For 20 crystals of three elements we compute the longitudinal speed of sound and elastic constant C11 with PET-OMat-S, using UPET, and collect the results in the table below.

```json
[
  {"crystal": "Nb5C2N3", "structure": "P-6m2", "longitudinal speed of sound (km/s)": 8.29, "C11 (GPa)": 519.2},
  {"crystal": "RuMoN2", "structure": "P-3m1", "longitudinal speed of sound (km/s)": 6.99, "C11 (GPa)": 379.6},
  {"crystal": "Mg3AlSi8", "structure": "R-3m", "longitudinal speed of sound (km/s)": 6.87, "C11 (GPa)": 127.7},
  {"crystal": "Ta4MoC5", "structure": "R-3m", "longitudinal speed of sound (km/s)": 6.47, "C11 (GPa)": 537.1},
  {"crystal": "Ti4NiP", "structure": "P4/mcc", "longitudinal speed of sound (km/s)": 6.39, "C11 (GPa)": 214.3},
  {"crystal": "TaMo3N4", "structure": "R-3m", "longitudinal speed of sound (km/s)": 6.19, "C11 (GPa)": 402.7},
  {"crystal": "Hf3C2N", "structure": "I4/mmm", "longitudinal speed of sound (km/s)": 6.12, "C11 (GPa)": 478.8},
  {"crystal": "TiNi4W", "structure": "F-43m", "longitudinal speed of sound (km/s)": 5.66, "C11 (GPa)": 315.7},
  {"crystal": "Ga5AsP4", "structure": "R3m", "longitudinal speed of sound (km/s)": 5.64, "C11 (GPa)": 142.3},
  {"crystal": "Co2NiMo2", "structure": "I4/mmm", "longitudinal speed of sound (km/s)": 5.63, "C11 (GPa)": 367.6},
  {"crystal": "Ni2SeS", "structure": "R3m", "longitudinal speed of sound (km/s)": 5.25, "C11 (GPa)": 180.2},
  {"crystal": "LaMo2B2", "structure": "I4/mmm", "longitudinal speed of sound (km/s)": 4.92, "C11 (GPa)": 179.6},
  {"crystal": "Mg3ZnSe4", "structure": "P-43m", "longitudinal speed of sound (km/s)": 4.46, "C11 (GPa)": 62.6},
  {"crystal": "YMnGa", "structure": "P4/nmm", "longitudinal speed of sound (km/s)": 4.17, "C11 (GPa)": 99.2},
  {"crystal": "SrAsH", "structure": "R3m", "longitudinal speed of sound (km/s)": 3.81, "C11 (GPa)": 58.8},
  {"crystal": "NiCuTe2", "structure": "R-3m", "longitudinal speed of sound (km/s)": 3.75, "C11 (GPa)": 110.3},
  {"crystal": "ZnHgSe2", "structure": "P3m1", "longitudinal speed of sound (km/s)": 3.34, "C11 (GPa)": 71.3},
  {"crystal": "CsCu4As3", "structure": "P4/mmm", "longitudinal speed of sound (km/s)": 3.17, "C11 (GPa)": 72.1},
  {"crystal": "Hg4SeS3", "structure": "P-43m", "longitudinal speed of sound (km/s)": 3.12, "C11 (GPa)": 60.4},
  {"crystal": "Pb2TeS", "structure": "R-3m", "longitudinal speed of sound (km/s)": 2.98, "C11 (GPa)": 67.3}
]
```

Among these crystals, Ta4MoC5 has the highest elastic constant C11, 537.1 GPa, and SrAsH the lowest, 58.8 GPa. The longitudinal speed of sound and the elastic constant C11 largely move together: where the longitudinal speed of sound is higher, the elastic constant C11 is usually higher too. Compare Mg3AlSi8 with Co2NiMo2. The longitudinal speed of sound of Mg3AlSi8 is higher (6.87 km/s against 5.63 km/s), while its elastic constant C11 is lower (127.7 GPa against 367.6 GPa). The mean elastic constant C11 is 511.7 GPa among the 3 crystals that contain carbon and 171.3 GPa among the others. For Ga5AsP4 the longitudinal speed of sound is 5.64 km/s, for Co2NiMo2 it is 5.63 km/s, almost the same. The elastic constant C11, in contrast, differs clearly: 142.3 GPa and 367.6 GPa.